The following table gives the Fermi velocities of 15 crystals that contain aluminium, as calculated with HSE06 in the unnamed plane-wave code. Structural relaxation had been carried out separately, with r2SCAN, prior to these calculations. Values of the mean atomic mass were taken from the chemical formula and did not come from the calculations.

```
crystal   structure  mean Fermi velocity (×10⁵ m/s)  mean atomic mass (u)
TaAlCu2      P4/mmm                           7.709                  83.8
TiAlCuPt      F-43m                           2.842                  83.4
TiAl2Pt      P4/mmm                           5.000                  74.2
AlRu      CsCl type                           6.712                  64.0
Ti2AlMo     Heusler                           3.890                  54.7
AlGaCo2      P4/mmm                           3.413                  53.6
AlGaCo2     Heusler                           4.065                  53.6
AlGaNi2     Heusler                          10.084                  53.5
AlNiCu2      P4/mmm                           8.079                  53.2
AlNi2Cu      P4/mmm                           6.762                  52.0
TiAlNiCu      F-43m                           4.411                  49.3
Mn2Al        I4/mmm                           3.183                  45.6
Cr2Al        I4/mmm                           4.856                  43.7
AlNi      CsCl type                          10.101                  42.8
Ti2AlN          R3m                           4.852                  34.2
```

Among these crystals, TiAlCuPt had the lowest Fermi velocity (2.842 ×10⁵ m/s) and AlNi the highest (10.101 ×10⁵ m/s). No clear relation between the mean atomic mass and the Fermi velocity was evident in this table. Although the mean atomic mass of AlGaCo2 (P4/mmm), 53.6 u, was close to that of AlNiCu2, 53.2 u, their Fermi velocity differed markedly, at 3.413 ×10⁵ m/s and 8.079 ×10⁵ m/s.